### Computed defect formation energy and maximum gap near the Fermi level of oxygen vacancies

We calculated the defect formation energy and maximum gap near the Fermi level of 7 oxygen vacancies with PBEsol, using Quantum ESPRESSO, and the results are collected in the table.

```json
[
  {"crystal": "NaHO", "crystal structure": "Pbcm", "defect": "O vacancy, cell of 23 atoms", "defect formation energy (eV)": 3.8, "max. gap near the Fermi level (eV)": 3.8},
  {"crystal": "Li2TaNbO6", "crystal structure": "R3", "defect": "O vacancy (site 2 of 2), cell of 39 atoms", "defect formation energy (eV)": 6.3, "max. gap near the Fermi level (eV)": 3.0},
  {"crystal": "ZnSiO3", "crystal structure": "R32", "defect": "O vacancy (4-fold site), cell of 39 atoms", "defect formation energy (eV)": 4.2, "max. gap near the Fermi level (eV)": 2.8},
  {"crystal": "Mg2ZnO3", "crystal structure": "Cc", "defect": "O vacancy (site 2 of 3), cell of 35 atoms", "defect formation energy (eV)": 5.4, "max. gap near the Fermi level (eV)": 1.9},
  {"crystal": "Mg4Zn3O7", "crystal structure": "Cm", "defect": "O vacancy (site 1 of 7), cell of 27 atoms", "defect formation energy (eV)": 4.5, "max. gap near the Fermi level (eV)": 1.8},
  {"crystal": "MgGeO3", "crystal structure": "R32", "defect": "O vacancy (next to 2 Ge and 2 Mg), cell of 39 atoms", "defect formation energy (eV)": 5.3, "max. gap near the Fermi level (eV)": 1.6},
  {"crystal": "Ba2TiSnO6", "crystal structure": "Amm2", "defect": "O vacancy (next to 2 Sn), cell of 29 atoms", "defect formation energy (eV)": 4.0, "max. gap near the Fermi level (eV)": 0.7}
]
```

The maximum gap near the Fermi level and the defect formation energy do not appear to be connected in any evident way here.

The defects are neutral, and their energies refer to atoms exchanged with the pure elements.